The table lists the elastic constant C44, elastic constant C12 and mean nearest-neighbour distance of 10 crystals that contain chlorine, all calculated with MACE-MPA-0 in MACE 0.3.16.

```
crystal     structure  C44 (GPa)  C12 (GPa)  mean nearest-neighbour distance (Å)
Cs3ICl2         P-6m2       4.38       9.06                                3.601
ZnNiPCl         I-4m2       7.27      88.28                                2.364
K2BrCl         P4/mmm       3.28       1.88                                3.386
Cs2BrCl        P4/mmm       3.61       5.20                                3.696
CsBa2AsCl2      P-6m2      10.56      16.30                                3.376
Y2PBr2Cl       P4/mmm      10.48      30.74                                2.800
MgCl2           I-42d       4.44       1.83                                2.372
NaSr2ClO6       Fm-3m      30.20      62.58                                1.956
LaYBr3Cl3         P-6      26.19      11.91                                2.935
Li6IClO2       P4/mmm      35.46      35.98                                2.167
```

In most pairs of crystals, the one with the larger mean nearest-neighbour distance has the lower elastic constant C44. An exception appears between CsBa2AsCl2 (mean nearest-neighbour distance 3.376 Å, elastic constant C44 10.56 GPa) and MgCl2 (mean nearest-neighbour distance 2.372 Å, elastic constant C44 4.44 GPa). The mean nearest-neighbour distance is larger for CsBa2AsCl2, but its elastic constant C44 is higher. The mean nearest-neighbour distance spans from 1.956 Å for NaSr2ClO6 to 3.696 Å for Cs2BrCl.